### Calculated minimum direct gaps of crystals of space group R3m

The table below lists the minimum direct gaps of 6 crystals of space group R3m, as calculated with optB88-vdW in Quantum ESPRESSO. The geometries were not relaxed with the method used here but beforehand with PBEsol. The mean atomic mass needs no calculation of this kind, since it follows from the formula alone.

<table>
<tr><th>crystal</th><th>mean atomic mass (u)</th><th>minimum direct gap (eV)</th></tr>
<tr><td>GePb4Te4Se</td><td>149.1</td><td>0.538</td></tr>
<tr><td>Ba4GeTe4Se</td><td>121.1</td><td>0.810</td></tr>
<tr><td>Y2ScAl2N5</td><td>34.7</td><td>2.534</td></tr>
<tr><td>ScAl2In2N5</td><td>39.9</td><td>1.269</td></tr>
<tr><td>GeSn4Te4Se</td><td>113.7</td><td>0.210</td></tr>
<tr><td>Sr4GeTe4Se</td><td>101.2</td><td>1.027</td></tr>
</table>

- No crystal in the table exceeds Y2ScAl2N5 in minimum direct gap, which reaches 2.534 eV there, and none falls below GeSn4Te4Se, at 0.210 eV.
- Crystals with a larger minimum direct gap mostly have a lower mean atomic mass.
- Compare GePb4Te4Se with GeSn4Te4Se. The minimum direct gap of GePb4Te4Se is 0.538 eV, that of GeSn4Te4Se 0.210 eV, and yet the mean atomic mass of GePb4Te4Se (149.1 u) is higher than that of GeSn4Te4Se (113.7 u).